## Volume per atom and band gap of crystals of space group P6_3mc

The following table summarizes the volume per atom and band gap of 10 crystals of space group P6_3mc, as calculated with the unnamed code at the PBE level.

```
crystal,volume per atom (Å³),band gap (eV)
Ga3As2P,22.7,0.5
Mg2CdSe3,27.9,1.6
AlB2P3,14.5,0.2
Mg2ZnTe3,32.8,1.4
BeSeO4,17.7,3.5
AlP2,16.2,0.0
SnH,27.5,0.2
Se,35.7,0.0
Si2GeC3,11.1,2.3
Hf2AlN3,13.6,0.0
```

- The smallest volume per atom is obtained for Si2GeC3, with 11.1 Å³, and the largest for Se, with 35.7 Å³.
- Within this set, the volume per atom and the band gap appear to be unrelated.
- For the 3 crystals that contain aluminium, the volume per atom averages 14.8 Å³, against 25.1 Å³ for all other entries.